Here we look at 10 crystals of four elements. For each one, the density of states near the Fermi level and formation energy were computed with r2SCAN, using the unnamed plane-wave code, and the results are collected in the table.

| crystal | structure | DOS within 0.2 eV of the Fermi level (states/eV per atom) | formation energy (eV/atom) |
|---|---|---|---|
| AlGa3PN3 | P3m1 | 0.04 | -0.6241 |
| WMoSi2Ge2 | Amm2 | 0.09 | -0.1624 |
| BaCaNb2O6 | P4/mmm | 0.24 | -3.0509 |
| TiTaSi2Ge2 | F222 | 0.27 | -0.3729 |
| HfTa2Nb2C5 | R3m | 0.27 | -0.8172 |
| TiTaCN | P4/mmm | 0.33 | -1.2217 |
| TiMo2CN2 | P-6m2 | 0.34 | -0.8781 |
| Y4Zn2CuIr | R-3m | 0.49 | -0.5120 |
| Ti3Ir3SiGe2 | P3 | 0.56 | -0.8574 |
| AlFe6SnC2 | Fm-3m | 0.70 | 0.0964 |

Of all the crystals listed, AlFe6SnC2 has the highest formation energy and BaCaNb2O6 the lowest formation energy, with 0.0964 eV/atom and -3.0509 eV/atom. It is worth checking whether density of states near the Fermi level and formation energy are related. In this table they show no clear connection.